We ran PBEsol calculations in VASP on 11 crystals that contain carbon, and the table shows the resulting maximum atomic spin moment, density and mean nearest-neighbour distance. Note on the columns: the mean atomic mass follows from the formula alone and does not depend on the calculations.

<table>
<tr><th>crystal</th><th>structure</th><th>max. spin moment of an atom (μB)</th><th>density (g/cm³)</th><th>mean nearest-neighbour distance (Å)</th><th>mean atomic mass (u)</th></tr>
<tr><td>MgMnC2O6</td><td>R-3</td><td>4.495</td><td>3.4</td><td>1.4621</td><td>19.9</td></tr>
<tr><td>Ti2Cr2CN3</td><td>Cmm2</td><td>2.049</td><td>5.9</td><td>2.0432</td><td>31.7</td></tr>
<tr><td>SrFeCO2</td><td>P4/mmm</td><td>1.990</td><td>5.4</td><td>2.0544</td><td>37.5</td></tr>
<tr><td>Ta2NbCr3C6</td><td>Pmmm</td><td>1.958</td><td>9.5</td><td>2.1409</td><td>56.9</td></tr>
<tr><td>Ca3VAs2C</td><td>P-6m2</td><td>1.875</td><td>3.7</td><td>2.5629</td><td>47.6</td></tr>
<tr><td>PrNi2B2C</td><td>I4/mmm</td><td>1.724</td><td>7.5</td><td>1.8596</td><td>48.7</td></tr>
<tr><td>ZrCrCN</td><td>P3m1</td><td>1.625</td><td>6.6</td><td>2.1378</td><td>42.3</td></tr>
<tr><td>Co3C</td><td>Pnma</td><td>0.987</td><td>9.0</td><td>1.9289</td><td>47.2</td></tr>
<tr><td>Ta3VC2</td><td>P6_3/mmc</td><td>0.933</td><td>13.2</td><td>2.2863</td><td>103.0</td></tr>
<tr><td>Co3C</td><td>R-3c</td><td>0.754</td><td>8.5</td><td>1.8540</td><td>47.2</td></tr>
<tr><td>TiAu2CO</td><td>Amm2</td><td>0.119</td><td>10.4</td><td>1.9811</td><td>94.0</td></tr>
</table>

As a rule of thumb for this table, a larger maximum atomic spin moment goes along with a lower density, though not in every case. Ta2NbCr3C6 and ZrCrCN break the pattern: Ta2NbCr3C6 has the larger maximum atomic spin moment of the two (1.958 μB versus 1.625 μB), and still its density (9.5 g/cm³) is higher than that of ZrCrCN (6.6 g/cm³). SrFeCO2 and Ta2NbCr3C6 match closely in maximum atomic spin moment (1.990 μB versus 1.958 μB) but are well apart in density, where SrFeCO2 has 5.4 g/cm³ and Ta2NbCr3C6 has 9.5 g/cm³.